For 8 crystals of four elements, the effective electron mass and minimum direct gap were calculated with LDA using GPAW. The results are tabulated below. Structures used here came from an earlier relaxation with r2SCAN. Mean atomic mass was not a result of the runs. It was worked out from each formula.

```
crystal       structure  electron mass (mₑ)  minimum direct gap (eV)  mean atomic mass (u)
Cd4SiSnO8          P2/m               0.160                    0.711                  51.7
Rb2CuSbCl6        Fm-3m               0.352                    1.668                  56.9
LuScSi2O7          C2/c               2.588                    4.366                  35.3
Mg5Hg3SeS7         P3m1               0.132                    0.562                  64.2
MgZnPI             Pmm2               0.342                    1.905                  61.9
BeAg2GeS4         I-42m               0.161                    0.587                  53.2
Rb2Au2I5Cl           Cm               0.233                    0.685                 123.5
Hf3Si6Ge3N16         P1               0.527                    2.937                  40.9
```

The minimum direct gap ranged from 0.562 eV for Mg5Hg3SeS7 up to 4.366 eV for LuScSi2O7. A larger minimum direct gap tended to go with a larger effective electron mass in this table. Against this tendency, the effective electron mass of Cd4SiSnO8 (0.160 mₑ) was smaller than that of BeAg2GeS4 (0.161 mₑ), even though Cd4SiSnO8 had the larger minimum direct gap (0.711 eV against 0.587 eV). Averaged over the 3 crystals that contain silicon, the minimum direct gap was 2.671 eV, against 1.081 eV for the rest.